**Calculated band gaps of crystals with the antifluorite structure**

For this report, the band gaps of 11 crystals with the antifluorite structure were calculated with PBE using FLEUR MaX-R8.1, and the results are collected in the following table. Before these calculations, the structures of the crystals had been relaxed with a different method, PBEsol. While the other values come from the calculations, the mean atomic mass is fixed by the formula of each crystal.

| crystal | mean atomic mass (u) | band gap (eV) |
|---|---|---|
| Ta2Co | 140.3 | 0.00 |
| Zn2Au | 109.2 | 0.00 |
| Al2Au | 83.6 | 0.00 |
| V2Ni | 53.5 | 0.00 |
| In2Au | 142.2 | 0.00 |
| Mg2Si | 25.6 | 0.19 |
| K2Pt | 91.1 | 1.46 |
| Rb2Se | 83.3 | 1.90 |
| Li2Te | 47.2 | 2.46 |
| Li2Se | 31.0 | 2.96 |
| Li2O | 10.0 | 5.03 |

Crystals with a larger band gap tend to have a lower mean atomic mass, although this is a general tendency and not a strict rule. When K2Pt and V2Ni are compared, the tendency is reversed: K2Pt has the larger band gap, 1.46 eV against 0.00 eV, yet its mean atomic mass is higher, 91.1 u against 53.5 u. Taking only the 3 crystals that contain lithium, the mean band gap is 3.48 eV, while for the remaining crystals it is 0.44 eV.